For 11 crystals that contain lead, the table gives the elastic constant C13 and elastic constant C12 as obtained from PBEsol calculations carried out with SIESTA 5.4.2.

| crystal | structure | C13 (GPa) | C12 (GPa) |
|---|---|---|---|
| BaPb2As2 | P-3m1 | 27 | 48.94 |
| MgSnPbTe3 | P3m1 | 35 | 25.71 |
| PbSb2O6 | P-31m | 64 | 118.03 |
| Pb2SeS | P4/mmm | 12 | 59.39 |
| ZnPbSeS | P3m1 | 21 | 28.83 |
| BaPb2 | CdI2 type | 27 | 25.52 |
| BaPb2P2 | P-3m1 | 21 | 26.86 |
| Si2Pb | P3m1 | 29 | 35.40 |
| BaPbP | P-6m2 | 21 | 64.20 |
| Pb2Bi | P6/mmm | 29 | 62.19 |
| PbS | P4_2/mmc | 33 | 17.97 |

The elastic constant C12 ranges from 17.97 GPa for PbS to 118.03 GPa for PbSb2O6. For these crystals, the elastic constant C12 and the elastic constant C13 appear to be unrelated.